## Crystals that contain oxygen, band gap and volume per atom

For 17 crystals that contain oxygen I calculated the band gap and volume per atom with PBEsol, using VASP. The results are in the table below. Mean atomic masses are not from the calculations but from the formulas.

| crystal | mean atomic mass (u) | band gap (eV) | volume per atom (Å³) |
|---|---|---|---|
| CrO2 (rutile) | 28.0 | 0.0 | 9.29 |
| VO2 (rutile) | 27.6 | 0.0 | 9.63 |
| Ti3RuO8 (Cmmm) | 31.1 | 0.0 | 10.39 |
| AlO2 (Pnma) | 19.7 | 0.0 | 10.62 |
| SnO2 (Pa-3) | 50.2 | 0.8 | 11.16 |
| Li2O (Pn-3m) | 10.0 | 2.7 | 11.81 |
| SnO2 (rutile) | 50.2 | 0.9 | 12.20 |
| SnO2 (P4_2/mnm) | 50.2 | 0.9 | 12.20 |
| PbO2 (fluorite) | 79.7 | 0.0 | 12.64 |
| SiO2 (P3_221) | 20.0 | 5.7 | 12.80 |
| CdO (rock salt) | 64.2 | 0.0 | 13.02 |
| PbZrO3 (Amm2) | 69.3 | 2.6 | 14.46 |
| PbO2 (CdI2 type) | 79.7 | 0.7 | 15.36 |
| Ta4O (P1) | 148.0 | 0.0 | 15.56 |
| SrO (NiAs type) | 51.8 | 3.0 | 16.93 |
| LaRuAsO (P4/nmm) | 82.7 | 0.0 | 17.62 |
| SnO2 (P6_422) | 50.2 | 1.9 | 22.77 |

Volume per atom ranges from 9.29 Å³ for CrO2 up to 22.77 Å³ for SnO2 (P6_422). On the whole, volume per atom rises with mean atomic mass in this table, with some exceptions. PbO2 (fluorite) does not fit the trend. Compared with SnO2 (P6_422), its mean atomic mass is higher (79.7 u against 50.2 u), while its volume per atom is smaller (12.64 Å³ against 22.77 Å³).